The table below lists the formation energy and density of 13 crystals of three elements, all calculated with vdW-DF-C09 in SIESTA.

```
crystal	structure	formation energy (eV/atom)	density (g/cm³)
NiPdBi2	P-3m1	-0.0571	11.52
AuPdBi8	C222	-0.0294	11.48
HfPbO3	cubic perovskite	-2.7740	10.25
In2Cu3Bi	Amm2	0.2042	9.07
In2Cu3Ge	Amm2	0.1855	8.27
Ag2AuBr3	Cmcm	-0.4567	7.63
ScFeGe	P-62m	-0.5907	6.47
Ge4Sn7C3	R3m	0.5771	5.83
Ag3AsSe4	I-42m	0.0635	5.59
GaAgSe2	I-42d	-0.3875	5.51
AgIO4	I-42m	0.0260	5.39
MoSnS4	P-6m2	-0.6445	4.86
SiPbP2	R3m	0.1100	4.75
```

The formation energy ranges from −2.7740 eV/atom for HfPbO3 up to 0.5771 eV/atom for Ge4Sn7C3. For these crystals, the density and the formation energy appear to vary independently of each other.